This table collects density and mean nearest-neighbour distance for 16 crystals that contain tantalum, all obtained from PBE calculations in GPAW.

| crystal | density (g/cm³) | mean nearest-neighbour distance (Å) |
|---|---|---|
| Ti2Ta2NbC5 (C2/m) | 9.3 | 2.183 |
| ZrTa3Si2 (Pmc2_1) | 11.3 | 2.628 |
| TaCu (P4/nmm) | 13.1 | 2.667 |
| HfTa3As2C2 (P3m1) | 12.5 | 2.399 |
| TaNbMo (P3m1) | 11.9 | 2.780 |
| TiTaNbN3 (Imm2) | 9.7 | 2.151 |
| Ta2O5 (Pmm2) | 8.2 | 1.950 |
| Na4TaSbAs4 (I222) | 4.0 | 2.713 |
| K2TaCl2F4 (P4/mmm) | 3.0 | 2.422 |
| Ta2Si3C5 (P3m1) | 7.0 | 1.962 |
| K2TaCl6 (Fm-3m) | 3.1 | 2.668 |
| Sc2Ta2GaAs (F222) | 9.0 | 2.733 |
| HfTa2NbGa2Co6 (P3m1) | 11.5 | 2.518 |
| TaSiGe4Pb2 (P-42m) | 6.8 | 2.545 |
| TaGa (P6_3/mmc) | 9.2 | 2.583 |
| TaCrC2 (P-6) | 10.0 | 2.024 |

In this table, the mean nearest-neighbour distance and the density show no clear relation. Of all entries, TaCu has the highest density (13.1 g/cm³). The lowest belongs to K2TaCl2F4 (3.0 g/cm³).